## Calculated formation energy, volume per atom and density: crystals that contain magnesium

The table below collects the formation energy, volume per atom and density for 12 crystals that contain magnesium, computed with SevenNet-0 in SevenNet. Keep in mind that the mean atomic mass is not an output of the calculations, because the formula fixes it. Whether all of these crystals can be made is not something these calculations show, and some are known only on paper.

```
crystal               formation energy (eV/atom)  volume per atom (Å³)  density (g/cm³)  mean atomic mass (u)
Mg3P2O8 (P2_1/c)                          -2.672                 12.67            2.649                    20
MgZn2SnO4 (C2/m)                          -1.481                 12.15            5.769                    42
MgCd5O6 (Cm)                              -1.292                 16.17            5.840                    57
MgSiN2 (R-3m)                             -0.945                  8.63            3.869                    20
MgNb2S6 (P4_2/mnm)                        -0.835                 21.65            3.430                    45
MgCd2Te3 (P3m1)                           -0.626                 35.72            4.897                   105
MgGeN2 (P2_1/c)                           -0.561                 12.64            4.103                    31
MgZnSiSe4 (C2/m)                          -0.543                 24.52            4.195                    62
Mg2SiGeSe6 (R3)                           -0.536                 22.44            4.612                    62
MgCo2Si (Heusler)                         -0.327                 11.65            6.068                    43
Mg2Ge (antifluorite)                      -0.279                 22.03            3.047                    40
MgCoAu (Amm2)                             -0.101                 15.70            9.880                    93
```

Broadly, crystals with a larger volume per atom also have a higher mean atomic mass, though not every pair follows this. Not every pair fits. With 12.67 Å³, Mg3P2O8 has a larger volume per atom than MgCo2Si (11.65 Å³), and still its mean atomic mass of 20 u is lower than that of MgCo2Si, 43 u.

If you put Mg2Ge next to MgCoAu, you see the tendency fail again. The volume per atom of Mg2Ge is larger (22.03 Å³ against 15.70 Å³), but its mean atomic mass (40 u) is lower than that of MgCoAu (93 u). Nothing in the table has a volume per atom above that of MgCd2Te3, 35.72 Å³, or below that of MgSiN2, 8.63 Å³.